# Crystals that contain titanium: maximum zone-centre phonon frequency without LO shift, minimum optical phonon frequency, formation energy and density

This entry collects 9 crystals that contain titanium. For each one I list the maximum zone-centre phonon frequency without LO shift, minimum optical phonon frequency, formation energy and density, calculated in the unnamed plane-wave code at the PBEsol level.

```json
[
  {"crystal": "Sr2ZrTiO6 (Fm-3m)", "max. phonon at Γ, no LO shift (cm⁻¹)": 845.00, "min. optical phonon at Γ (cm⁻¹)": -146.5, "formation energy (eV/atom)": -3.289, "density (g/cm³)": 5.29},
  {"crystal": "TiZnN2 (P3m1)", "max. phonon at Γ, no LO shift (cm⁻¹)": 698.86, "min. optical phonon at Γ (cm⁻¹)": 75.2, "formation energy (eV/atom)": -0.925, "density (g/cm³)": 5.62},
  {"crystal": "HfTi2C2N (P-3m1)", "max. phonon at Γ, no LO shift (cm⁻¹)": 671.57, "min. optical phonon at Γ (cm⁻¹)": 164.6, "formation energy (eV/atom)": -1.256, "density (g/cm³)": 8.25},
  {"crystal": "TiAlMoC (P-3m1)", "max. phonon at Γ, no LO shift (cm⁻¹)": 664.84, "min. optical phonon at Γ (cm⁻¹)": 94.7, "formation energy (eV/atom)": -0.520, "density (g/cm³)": 5.71},
  {"crystal": "Ti2NbVN4 (Cmmm)", "max. phonon at Γ, no LO shift (cm⁻¹)": 604.55, "min. optical phonon at Γ (cm⁻¹)": 108.0, "formation energy (eV/atom)": -1.537, "density (g/cm³)": 6.53},
  {"crystal": "Ti2NbWSi4 (Pmm2)", "max. phonon at Γ, no LO shift (cm⁻¹)": 427.15, "min. optical phonon at Γ (cm⁻¹)": 74.1, "formation energy (eV/atom)": -0.412, "density (g/cm³)": 6.77},
  {"crystal": "TiWGe2 (P4mm)", "max. phonon at Γ, no LO shift (cm⁻¹)": 333.31, "min. optical phonon at Γ (cm⁻¹)": 125.2, "formation energy (eV/atom)": -0.236, "density (g/cm³)": 10.26},
  {"crystal": "TiRu2Mo (P4/mmm)", "max. phonon at Γ, no LO shift (cm⁻¹)": 282.89, "min. optical phonon at Γ (cm⁻¹)": 132.5, "formation energy (eV/atom)": -0.267, "density (g/cm³)": 10.08},
  {"crystal": "TiCuAg (P3m1)", "max. phonon at Γ, no LO shift (cm⁻¹)": 242.70, "min. optical phonon at Γ (cm⁻¹)": 75.1, "formation energy (eV/atom)": 0.099, "density (g/cm³)": 8.14}
]
```

Where the density is higher, the maximum zone-centre phonon frequency without LO shift is usually lower. The rule is not strict. One exception is HfTi2C2N: its density is higher than that of Ti2NbVN4 (8.25 g/cm³ against 6.53 g/cm³), yet its maximum zone-centre phonon frequency without LO shift is higher (671.57 cm⁻¹ against 604.55 cm⁻¹). A note on the phonon frequencies: I list imaginary frequencies as negative numbers. Where one appears, the structure is not stable in this form. A caveat: calculations of this kind don't show which of these crystals can be made, and a few exist only in theory.